The values of lattice parameter a and density below were calculated, not measured. They cover 12 crystals with the spinel structure that contain oxygen and were obtained with MACE-MPA-0+D3(BJ) in MACE. The formula of each crystal fixes its mean atomic mass. The calculations play no part in it.

| crystal | a (Å) | mean atomic mass (u) | density (g/cm³) |
|---|---|---|---|
| In2CdO4 | 9.2599 | 58.01 | 6.8 |
| MgIn2O4 | 8.9702 | 45.42 | 5.9 |
| Ga2CdO4 | 8.6713 | 45.12 | 6.4 |
| ZnGa2O4 | 8.4068 | 38.40 | 6.0 |
| Sc2CdO4 | 8.9995 | 38.05 | 4.9 |
| MnGa2O4 | 8.5381 | 36.91 | 5.5 |
| CdAl2O4 | 8.3972 | 32.91 | 5.2 |
| MgGa2O4 | 8.3876 | 32.54 | 5.1 |
| Sc2ZnO4 | 8.7614 | 31.33 | 4.3 |
| ZnAl2O4 | 8.1264 | 26.19 | 4.5 |
| MgAl2O4 | 8.1040 | 20.32 | 3.6 |
| Mg2SiO4 | 8.1107 | 20.10 | 3.5 |

The density and the mean atomic mass tend to rise together. The tendency does not hold for CdAl2O4 and Sc2CdO4. CdAl2O4 has a higher density (5.2 g/cm³ vs. 4.9 g/cm³). Its mean atomic mass is nonetheless lower (32.91 u vs. 38.05 u).

The lower density of Sc2CdO4 compared with CdAl2O4 comes from volume. The volume per atom is 13.016 Å³ for Sc2CdO4 and 10.573 Å³ for CdAl2O4. This more than makes up for the heavier atoms of Sc2CdO4. The 4 crystals that contain cadmium have a mean density of 5.8 g/cm³. The others average 4.8 g/cm³.